Listed: effective electron masses of 7 crystals of space group P-3m1, computed with PBEsol in FLEUR. Relaxation of the structures was done earlier, with PBE, a different method. Mean atomic masses are taken from the formulas, not from the calculations.

```
crystal       mean atomic mass (u)  electron mass (mₑ)
Sc2O3                           28                0.92
ScGaCu2O4                       38                0.46
GaInCu2O4                       47                0.45
Ba2NaLiPd2H6                    44                0.45
Y2InN3                          56                0.28
YGa2N3                          45                0.28
SrMg2Bi2                       111                0.03
```

Sc2O3 has the largest effective electron mass in the table, at 0.92 mₑ. SrMg2Bi2 has the smallest, at 0.03 mₑ. A tendency is seen: as the mean atomic mass rises, the effective electron mass mostly falls.

Compare GaInCu2O4 (mean atomic mass 47 u, effective electron mass 0.45 mₑ) with YGa2N3 (mean atomic mass 45 u, effective electron mass 0.28 mₑ). GaInCu2O4 has the higher mean atomic mass, yet the larger effective electron mass. Averaged over the 3 crystals that contain oxygen, the effective electron mass is 0.61 mₑ. Over the remaining crystals it is 0.26 mₑ.